### Data: band gaps of crystals that contain scandium

The following 16 crystals that contain scandium are listed with their band gaps, as calculated in VASP 6.6.1 with LAK. The calculations use structures relaxed earlier with PBEsol. The mean atomic mass is not a calculated result. It follows from the formula.

| crystal | structure | mean atomic mass (u) | band gap (eV) |
|---|---|---|---|
| Sc2TeSeO | R3m | 62 | 0.00 |
| ScTaC2 | R-3m | 62 | 0.00 |
| ScMn2InO6 | P-3m1 | 37 | 0.00 |
| MgSc2V2Cd | Cmmm | 55 | 0.00 |
| YSc2N3 | P-3m1 | 37 | 0.53 |
| Sc2AlN3 | I4/mmm | 26 | 0.89 |
| ScTlSe2 | R-3m | 102 | 0.93 |
| YScAlN3 | Amm2 | 34 | 1.02 |
| ScN | P6_3/mmc | 29 | 1.03 |
| ScBSe3 | R-3c | 59 | 1.38 |
| ScFeBi2O6 | R3 | 61 | 2.21 |
| Y3ScAl4In4N12 | P3m1 | 44 | 2.24 |
| ScTaPb2O6 | Fm-3m | 74 | 3.31 |
| Sc3BiO6 | R-3 | 44 | 3.67 |
| Y2ScBiO6 | R3 | 53 | 3.71 |
| ScTaO4 | P2_1 | 48 | 3.81 |

Mean band gap: 3.20 eV for the 3 crystals that contain bismuth, 1.16 eV for the rest. Sorting by band gap gives no clear pattern in mean atomic mass.